### Point defects in crystals that contain manganese, density of states near the Fermi level and maximum atomic spin moment from calculation

For 9 point defects in crystals that contain manganese, density of states near the Fermi level and maximum atomic spin moment were computed at the LDA level using GPAW 26.7.0 and are summarized in the table.

```json
[
  {"crystal": "MnCo2Si", "crystal structure": "Heusler", "defect": "6.25% Fe", "DOS within 0.4 eV of the Fermi level (states/eV per atom)": 0.51, "max. spin moment of an atom (μB)": 2.764},
  {"crystal": "Mn2Al2GePb", "crystal structure": "P4mm", "defect": "12.5% Mo", "DOS within 0.4 eV of the Fermi level (states/eV per atom)": 0.61, "max. spin moment of an atom (μB)": 1.953},
  {"crystal": "MnGaPt", "crystal structure": "P6_3/mmc", "defect": "25% Ti", "DOS within 0.4 eV of the Fermi level (states/eV per atom)": 0.61, "max. spin moment of an atom (μB)": 3.044},
  {"crystal": "MnAl", "crystal structure": "P4/mmm", "defect": "25% Ga", "DOS within 0.4 eV of the Fermi level (states/eV per atom)": 0.65, "max. spin moment of an atom (μB)": 2.059},
  {"crystal": "MnNiP", "crystal structure": "P-62m", "defect": "Sb-doped, cell of 27 atoms", "DOS within 0.4 eV of the Fermi level (states/eV per atom)": 0.77, "max. spin moment of an atom (μB)": 2.146},
  {"crystal": "Mn2AlAg", "crystal structure": "P4/mmm", "defect": "25% Cu", "DOS within 0.4 eV of the Fermi level (states/eV per atom)": 0.78, "max. spin moment of an atom (μB)": 2.824},
  {"crystal": "BaMnGe", "crystal structure": "P4/nmm", "defect": "25% Ca", "DOS within 0.4 eV of the Fermi level (states/eV per atom)": 0.81, "max. spin moment of an atom (μB)": 2.017},
  {"crystal": "HfMnCoNi", "crystal structure": "F-43m", "defect": "25% Fe", "DOS within 0.4 eV of the Fermi level (states/eV per atom)": 0.89, "max. spin moment of an atom (μB)": 2.878},
  {"crystal": "MnTe2", "crystal structure": "Pa-3", "defect": "As-doped, cell of 24 atoms", "DOS within 0.4 eV of the Fermi level (states/eV per atom)": 0.92, "max. spin moment of an atom (μB)": 1.587}
]
```

The density of states near the Fermi level ranges from 0.51 states/eV per atom for MnCo2Si with 6.25% Fe to 0.92 states/eV per atom for As-doped MnTe2. No clear relation between density of states near the Fermi level and maximum atomic spin moment is apparent in this set. Sb-doped MnNiP and Mn2AlAg with 25% Cu have nearly equal density of states near the Fermi level (0.77 states/eV per atom and 0.78 states/eV per atom) but clearly different maximum atomic spin moment (2.146 μB and 2.824 μB).